## Calculated maximum atomic spin moment and formation energy for crystals of three elements

Entries: 7 crystals of three elements. For each, maximum atomic spin moment and formation energy as calculated with PBE (CP2K).

<table>
<tr><th>crystal</th><th>max. spin moment of an atom (μB)</th><th>formation energy (eV/atom)</th></tr>
<tr><td>Al2CuO4 (spinel)</td><td>0.63</td><td>-2.247</td></tr>
<tr><td>Zr2TiSi (Heusler)</td><td>1.25</td><td>-0.230</td></tr>
<tr><td>LaMnFe (Imma)</td><td>3.09</td><td>0.216</td></tr>
<tr><td>CrP2O6 (P-31m)</td><td>4.02</td><td>-1.724</td></tr>
<tr><td>MnZn2Te3 (Imm2)</td><td>4.63</td><td>-0.512</td></tr>
<tr><td>K2MnTe2 (Ibam)</td><td>4.66</td><td>-0.871</td></tr>
<tr><td>Mn2TeSe (R3m)</td><td>4.96</td><td>-0.374</td></tr>
</table>

The largest maximum atomic spin moment belongs to Mn2TeSe (4.96 μB) and the smallest to Al2CuO4 (0.63 μB). Formation energy versus maximum atomic spin moment: no discernible pattern.